For 6 crystals of the CsCl type we calculated the formation energy, mean nearest-neighbour distance and density with PET-MAD-S 1.6 in UPET, and the table collects those values.

```
crystal  formation energy (eV/atom)  mean nearest-neighbour distance (Å)  density (g/cm³)
AuPt                         0.1230                                2.783             19.6
AuSn                         0.0639                                3.038             12.1
ZnAu                        -0.2152                                2.726             14.0
NbRu                        -0.2482                                2.743             10.1
VRu                         -0.2946                                2.590              9.4
TaRu                        -0.3500                                2.731             14.9
```

- For mean nearest-neighbour distance, the two ends are AuSn at 3.038 Å and VRu at 2.590 Å.
- So mean nearest-neighbour distance and formation energy tend to rise together, and a larger mean nearest-neighbour distance generally means a higher formation energy.
- Not every crystal fits, though. AuSn has a mean nearest-neighbour distance of 3.038 Å against 2.783 Å for AuPt, but its formation energy, at 0.0639 eV/atom, is lower than the 0.1230 eV/atom of AuPt.
- If we go down the group in the series VRu 2.590 Å, NbRu 2.743 Å, TaRu 2.731 Å, the mean nearest-neighbour distance changes direction along the way.